## Data on crystals that contain magnesium: effective hole mass and effective electron mass

The table below gives the effective hole mass and effective electron mass of 7 crystals that contain magnesium, calculated with LDA in CP2K. Each structure had first been relaxed with PBE+D3(BJ). The column of mean atomic mass follows directly from each formula rather than from the calculations.

```
crystal     structure  mean atomic mass (u)  hole mass (mₑ)  electron mass (mₑ)
CaMg2I6          C2/m                  94.5            0.62               0.302
MgSn3O4          P4mm                  55.6            1.13               0.436
MgZnSn2O4      P4/nmm                  48.9            0.69               0.399
Mg2PbI6           R3m                 113.0            1.19               0.493
MgSn5O6            Cm                  59.5            0.84               0.315
MgZnSn2O4        P4mm                  48.9            1.26               0.503
Mg2CdSn3O6       P4mm                  51.1            1.23               0.607
```

Of the crystals listed, MgZnSn2O4 (P4mm) has the largest effective hole mass (1.26 mₑ) and CaMg2I6 the smallest effective hole mass (0.62 mₑ). There is a general tendency for a larger effective hole mass to be accompanied by a larger effective electron mass. One departure from the tendency involves MgSn5O6 and MgZnSn2O4 (P4/nmm). Although MgSn5O6 has the larger effective hole mass of the two, at 0.84 mₑ against 0.69 mₑ, its effective electron mass of 0.315 mₑ is smaller than the 0.399 mₑ of MgZnSn2O4 (P4/nmm).